**Calculated band gap, Young's modulus and lattice parameter a of crystals with the zinc-blende structure**

The table lists the band gap, Young's modulus and lattice parameter a of 8 crystals with the zinc-blende structure, calculated with PW91 in SIESTA.

| crystal | band gap (eV) | Young's modulus (GPa) | a (Å) |
|---|---|---|---|
| CdS | 1.2 | 46.40 | 5.8958 |
| InN | 0.0 | 122.96 | 5.0901 |
| CdO | 0.0 | 56.08 | 5.1430 |
| CdSe | 0.6 | 39.86 | 6.1616 |
| ZnO | 0.8 | 83.10 | 4.6157 |
| SiSn | 0.3 | 94.67 | 6.0981 |
| HgTe | 0.0 | 32.76 | 6.6394 |
| MgTe | 2.4 | 34.73 | 6.5345 |

The lattice parameter a and the Young's modulus broadly move in opposite directions: where the lattice parameter a is larger, the Young's modulus is mostly lower. The trend does not hold everywhere. Compared with CdO, SiSn has a larger lattice parameter a (6.0981 Å against 5.1430 Å), but its Young's modulus is higher (94.67 GPa against 56.08 GPa).

A similar lattice parameter a does not guarantee a similar Young's modulus. InN (5.0901 Å) and CdO (5.1430 Å) are close in lattice parameter a, yet their Young's modulus is 122.96 GPa and 56.08 GPa. The Young's modulus ranges from 32.76 GPa for HgTe to 122.96 GPa for InN.